We ran PET-OMat-S calculations in UPET on 13 crystals that contain nitrogen, and what you see in the table are the resulting volume per atom, bulk modulus, transverse speed of sound and density.

| crystal | structure | volume per atom (Å³) | bulk modulus (GPa) | transverse speed of sound (km/s) | density (g/cm³) |
|---|---|---|---|---|---|
| TaW3CN3 | P3m1 | 10.56 | 354 | 3.252 | 15.5 |
| TaVCN | Pmm2 | 10.14 | 309 | 4.204 | 10.6 |
| VCr2WN2 | P4mm | 10.26 | 296 | 3.962 | 9.9 |
| HfCrW2N2 | P4mm | 12.00 | 289 | 3.170 | 14.4 |
| HfTi2N3 | Immm | 10.40 | 255 | 4.149 | 8.4 |
| V2CN | P-6m2 | 10.42 | 247 | 4.131 | 5.1 |
| Zr2Hf2CN3 | C2/m | 12.13 | 239 | 3.784 | 10.2 |
| ZrHf3N4 | Imm2 | 11.83 | 238 | 3.461 | 12.0 |
| Zr5HfC2N4 | Pm | 12.37 | 233 | 4.281 | 8.0 |
| Zr3CN2 | P2_1/m | 12.46 | 230 | 4.564 | 7.0 |
| HfMoN | P3m1 | 13.78 | 217 | 2.959 | 11.6 |
| Sc2GaN3 | P-3m1 | 10.96 | 197 | 4.198 | 5.1 |
| Mn8N | Fm-3m | 10.63 | 141 | 3.573 | 7.9 |

There's a tendency here in the other direction. Where the transverse speed of sound is higher, the density is usually lower. Not every crystal fits, though. TaVCN has a transverse speed of sound of 4.204 km/s against 3.573 km/s for Mn8N, but its density, at 10.6 g/cm³, is higher than the 7.9 g/cm³ of Mn8N. If you look at TaVCN and Sc2GaN3, the transverse speed of sound is close, 4.204 km/s versus 4.198 km/s, but the density is 10.6 g/cm³ versus 5.1 g/cm³, which is a clear difference. For the transverse speed of sound, the 3 crystals that contain tungsten give a mean of 3.461 km/s, and all the others a mean of 3.930 km/s. Among these crystals, Zr3CN2 has the highest transverse speed of sound, 4.564 km/s, while HfMoN has the lowest, 2.959 km/s.